For 7 crystals of space group R-3m that contain oxygen, the elastic constant C11 and refractive index were calculated with PBEsol, using VASP, and the results are collected in the following table.

| crystal | C11 (GPa) | long-wavelength refractive index |
|---|---|---|
| Mg3Zn2O5 | 316 | 2.0 |
| NaRhO2 | 284 | 2.6 |
| YOF | 240 | 1.9 |
| CuScO2 | 218 | 2.5 |
| YCuO2 | 189 | 2.2 |
| AgBiO2 | 122 | 2.6 |
| BaHgO2 | 63 | 1.9 |

When the refractive index is compared with the elastic constant C11, no consistent pattern is found for these crystals. At one end of the range lies Mg3Zn2O5, whose elastic constant C11 of 316 GPa is the highest in the table. At the other end lies BaHgO2, with 63 GPa.